### Density of states near the Fermi level and work function computed for films that contain niobium

For 8 films that contain niobium, the table reports the density of states near the Fermi level and work function, computed at the vdW-DF-C09 level in SIESTA 5.4.2. All calculations start from structures previously relaxed with PBEsol.

```
crystal,crystal structure,film,DOS within 0.2 eV of the Fermi level (states/eV per atom),work function (eV)
NbNi3(100),I4/mmm,3.6 Å,1.45,4.3
TaNb(100),P2_1/m,5.6 Å,1.24,3.5
NbV2Pt2Si(110),–,"8 Å, Nb at the surface",1.10,4.0
NbW8(100),–,"10 Å, W at the surface",0.73,3.8
NbS2(001),rutile,8.2 Å,0.55,4.6
TaNb3V2C6(100),C2/m,13.8 Å,0.46,4.1
HfNb2CN2(10-10),P-3m1,8.2 Å,0.40,3.9
NbB(001),Cmcm,6.3 Å,0.34,3.5
```

Values of the density of states near the Fermi level lie between 0.34 states/eV per atom, for NbB(001), and 1.45 states/eV per atom, for NbNi3(100). No systematic connection between the work function and the density of states near the Fermi level is apparent in these data.